Fermi velocity and formation energy across crystals that contain silver

Each row is one of 11 crystals that contain silver. The columns give Fermi velocity and formation energy. Every value was calculated with r2SCAN, using VASP.

```
crystal   structure  mean Fermi velocity (×10⁵ m/s)  formation energy (eV/atom)
InAgAuPd      F-43m                            12.1                      −0.253
Na2AgSn       F-43m                             7.1                      −0.171
GaCu2Ag      P4/mmm                            11.0                       0.002
TlAgS2        I-4m2                             4.1                       0.053
CuAg         P4/nmm                            11.3                       0.071
Ag2AuGe       F-43m                            10.2                       0.100
CoCuAgIr       P3m1                             5.0                       0.160
GaAgSn          R3m                            10.7                       0.185
NbCo2Ag     Heusler                             3.3                       0.263
AgW3           P2/m                             3.9                       0.506
NbAg      CsCl type                             3.5                       0.565
```

At the top of the formation energy range is NbAg, with 0.565 eV/atom. At the bottom is InAgAuPd, with −0.253 eV/atom. Sorting by formation energy roughly reverses the order by Fermi velocity. The crystals with a higher formation energy mostly show a lower Fermi velocity. GaAgSn goes against this trend. Its formation energy is higher than that of TlAgS2, 0.185 eV/atom against 0.053 eV/atom. Yet its Fermi velocity is higher, 10.7 ×10⁵ m/s against 4.1 ×10⁵ m/s. The tendency also breaks for CuAg and Na2AgSn. CuAg leads in formation energy with 0.071 eV/atom to −0.171 eV/atom. Its Fermi velocity of 11.3 ×10⁵ m/s is nonetheless higher than the 7.1 ×10⁵ m/s found for Na2AgSn.